### Results for crystals that contain aluminium: formation energy and mean nearest-neighbour distance

For this report I calculated the formation energy and mean nearest-neighbour distance of 13 crystals that contain aluminium with OFR2, using VASP 6.6.1, and the results are collected in the table.

| crystal | formation energy (eV/atom) | mean nearest-neighbour distance (Å) |
|---|---|---|
| AlCuSn (Ima2) | 0.02 | 2.64 |
| Al2Ni (I4/mcm) | -0.47 | 2.45 |
| AlSb (NiAs type) | 0.00 | 2.85 |
| BaMgAl3 (I-4m2) | -0.25 | 2.89 |
| Ba2TaAlO6 (Fm-3m) | -3.15 | 2.14 |
| AlAs (NiAs type) | -0.29 | 2.62 |
| Nb2Al3Pt (P6_3/mmc) | -0.71 | 2.61 |
| Nb2Al3Ni (P6_3/mmc) | -0.55 | 2.56 |
| AlPt7 (Fm-3m) | -0.34 | 2.76 |
| Al3SbAs2 (Cmcm) | -0.18 | 2.62 |
| Nb6AlSb (F4_132) | -0.26 | 2.68 |
| Ba2Al3FeO8 (P3) | -2.77 | 1.91 |
| Al2AsP (P-6m2) | -0.34 | 2.56 |

As far as I can see, the formation energy tends to be higher where the mean nearest-neighbour distance is larger, with some exceptions. I noticed at least one case that does not fit. With 2.76 Å, the mean nearest-neighbour distance of AlPt7 is larger than the 2.62 Å of Al3SbAs2, but the formation energy of AlPt7 is lower, at -0.34 eV/atom against -0.18 eV/atom.